**Calculated band gaps of crystals of space group Cmmm that contain oxygen**

The table below lists the band gaps of 16 crystals of space group Cmmm that contain oxygen, calculated with r2SCAN in GPAW 26.7.0. The structures entering these calculations had been optimized with PBE. Only the mean atomic mass is taken directly from the formula rather than from the calculations.

```
crystal     band gap (eV)  mean atomic mass (u)
LuTaO4              3.136                 69.99
SiTeO4              0.539                 36.61
Si3GeO8             4.337                 23.74
RhIrO4              0.000                 59.85
TaVO4               0.000                 49.31
TiGeO4              1.629                 30.75
SiGeO4              3.421                 27.45
ZrHfO4              4.110                 55.62
SnSiO4              2.583                 35.13
TaNbO4              0.000                 56.31
ZrSiO4              1.977                 30.55
TaPO4               0.000                 45.99
ScTaO4              3.000                 48.32
MgZnO2              2.500                 30.42
Ba3ZrHf2O9          3.914                 66.95
SiCO4               2.188                 17.35
```

A comparison of the mean atomic mass with the band gap reveals no clear trend for the crystals listed.